## Results for crystals that contain hafnium: Young's modulus and Poisson's ratio

For 9 crystals that contain hafnium, the Young's modulus and Poisson's ratio were computed at the SevenNet-l3i5 level in SevenNet 0.13.0 and are listed here.

```
crystal,Young's modulus (GPa),Poisson's ratio
HfTi3Si8 (C222),168.4,0.3159
BaSrHfTiO6 (F-43m),235.6,0.2580
Hf4Cr2C3N3 (Pm),194.5,0.3397
K4ZrHfF12 (C2),45.1,0.3137
Hf2NiRu (Heusler),82.3,0.4233
Ba3ZrHf2O9 (P4/mmm),236.1,0.2456
Hf2VRe3 (P6_3/mmc),28.6,0.4794
ZrHfTi2N4O2 (P1),212.0,0.3241
BaHf2PbO6 (P4/mmm),221.5,0.2694
```

Of the crystals in the table, Hf2VRe3 had the highest Poisson's ratio (0.4794) and Ba3ZrHf2O9 the lowest Poisson's ratio (0.2456). Crystals with a higher Young's modulus mostly had a lower Poisson's ratio, though not in every case. An exception to this was found in Hf4Cr2C3N3 compared with K4ZrHfF12: 194.5 GPa against 45.1 GPa for the Young's modulus, which is higher for Hf4Cr2C3N3, but 0.3397 against 0.3137 for the Poisson's ratio, which is higher for Hf4Cr2C3N3.